Crystals that contain aluminium: effective hole mass and band gap

The table below lists the effective hole mass and band gap of 10 crystals that contain aluminium, as calculated with PBE in VASP 6.6.1. The atomic positions and cell shapes had been optimized beforehand with LDA. Unlike the other columns, the mean atomic mass is determined by the formula alone and was not calculated.

| crystal | mean atomic mass (u) | hole mass (mₑ) | band gap (eV) |
|---|---|---|---|
| AlGaSbAs (P3m1) | 73 | 0.2 | 0.4 |
| Al2AsP (P3m1) | 40 | 0.4 | 1.5 |
| NbAlPb2O6 (Pmm2) | 63 | 0.5 | 1.4 |
| Sc2AlGaIn2N6 (C2) | 42 | 0.5 | 2.3 |
| Sc2AlGa3N6 (C2/m) | 34 | 0.6 | 2.1 |
| Al4InBN6 (P3m1) | 26 | 0.8 | 1.4 |
| Al4GaInN6 (P3m1) | 31 | 0.8 | 1.6 |
| AlGaO3 (R3c) | 29 | 1.5 | 4.2 |
| Sc2AlInO6 (R3) | 33 | 1.8 | 3.8 |
| AlInO3 (R3c) | 38 | 2.8 | 2.7 |

- As a rule, those crystals whose band gap is larger also have an effective hole mass that is larger.
- Not every pair follows the trend. Sc2AlGaIn2N6, whose band gap is larger than that of Al4InBN6 (2.3 eV versus 1.4 eV), has an effective hole mass of 0.5 mₑ, which is smaller than the 0.8 mₑ found for Al4InBN6.
- For the 4 crystals that contain oxygen, the effective hole mass averages 1.6 mₑ. The other crystals have a mean value of 0.6 mₑ.

Measured band gaps are usually larger than those obtained with PBE.